The following table contains the outward shift of the neighbours, maximum shift of a host atom and defect formation energy of 11 point defects in crystals that contain germanium. All values are calculated, using SevenNet-l3i5 in SevenNet.

```
crystal	crystal structure	defect	mean outward shift of neighbours (Å)	max. shift of a host atom (Å)	defect formation energy (eV)
Cu6GeSn	Pmm2	Sn-on-Ge antisite, cell of 32 atoms	0.06	0.09	0.042
HfGeO4	I4_1/a	O vacancy, cell of 23 atoms	-0.35	0.35	3.919
Pt6SiGe2	P-62m	Ge vacancy, cell of 26 atoms	0.00	0.32	1.635
Si7Ge	P-4m2	Ge-on-Si antisite (site 2 of 4), −3% biaxial strain in the (001) plane, cell of 32 atoms	0.04	0.04	-0.164
SiGeO4	C222_1	Ge-on-Si antisite, cell of 24 atoms	0.13	0.14	3.498
Si3Ge3N8	P-6	Si-on-Ge antisite, cell of 28 atoms	-0.08	0.09	-2.437
Ge3N4	I-43d	N vacancy, cell of 27 atoms	-0.15	0.15	1.743
Si3Ge7	R3m	Si vacancy (site 2 of 3), cell of 29 atoms	-0.29	0.51	2.066
GeTe	R3m	Ge vacancy, cell of 31 atoms	0.04	0.12	0.050
HfGeSn2O8	Imm2	Hf-on-Sn antisite (site 1 of 2), cell of 36 atoms	-0.01	0.02	-5.831
TiGeO4	F-43m	Ge vacancy, cell of 23 atoms	-0.28	0.28	12.327
```

A higher defect formation energy generally goes together with a larger maximum shift of a host atom in this table. The Ge-on-Si antisite in SiGeO4 and the Ge vacancy in Pt6SiGe2 run against this tendency. The Ge-on-Si antisite in SiGeO4 has the higher defect formation energy of the two (3.498 eV against 1.635 eV), yet its maximum shift of a host atom is smaller (0.14 Å against 0.32 Å). The defect formation energy ranges from −5.831 eV for the Hf-on-Sn antisite in HfGeSn2O8 to 12.327 eV for the Ge vacancy in TiGeO4. For the defect energies, the defects are neutral and atoms are exchanged with the pure elements.